Calculated maximum shift of a host atom, outward shift of the neighbours and defect formation energy for point defects in crystals that contain manganese

The table below lists the maximum shift of a host atom, outward shift of the neighbours and defect formation energy of 11 point defects in crystals that contain manganese, all calculated with PBE in VASP.

```
crystal	crystal structure	defect	max. shift of a host atom (Å)	mean outward shift of neighbours (Å)	defect formation energy (eV)
MnPtSb	half-Heusler	Pt vacancy, cell of 23 atoms	0.12	-0.114	1.88
NbMn2Al	Heusler	Mn vacancy, cell of 31 atoms	0.09	-0.064	1.37
VMnB4	Pmmm	Mn vacancy, cell of 23 atoms	0.06	-0.034	1.16
Ti2MnNiO6	R3	Ni-on-Mn antisite, cell of 40 atoms	0.04	-0.030	1.75
MnNi	CsCl type	Mn vacancy, cell of 31 atoms	0.03	-0.014	1.39
Na2MnZnSb2	P-4m2	Na vacancy, cell of 23 atoms	0.09	-0.012	1.34
Mn2Co21B6	Fm-3m	Co vacancy (12-fold site), cell of 28 atoms	0.01	-0.009	0.94
Ba2MnMoO6	Fm-3m	Ba vacancy, cell of 29 atoms	0.30	0.051	4.92
MnS	I-4m2	Mn vacancy, +2% biaxial strain in the (001) plane, cell of 31 atoms	0.10	0.100	2.39
MnIn2FeO6	P-6m2	O vacancy (next to 3 Mn), cell of 29 atoms	0.12	0.115	3.42
MnSO4	Cmcm	Mn vacancy, cell of 35 atoms	0.30	0.253	2.62
```

As a general pattern, the defect formation energy tends to be higher where the maximum shift of a host atom is larger. Some crystals may not follow it. Exceptions do occur, such as the Na vacancy in Na2MnZnSb2 compared with the Ni-on-Mn antisite in Ti2MnNiO6. With 0.09 Å against 0.04 Å, the Na vacancy in Na2MnZnSb2 has the larger maximum shift of a host atom, but its defect formation energy (1.34 eV) is lower than that of the Ni-on-Mn antisite in Ti2MnNiO6 (1.75 eV). Splitting the table into two groups helps. Those that contain oxygen, 4 crystals in all, average 0.19 Å in maximum shift of a host atom, compared with 0.07 Å for the rest. Here every defect is neutral, and the energies assume that atoms are exchanged with the pure elements.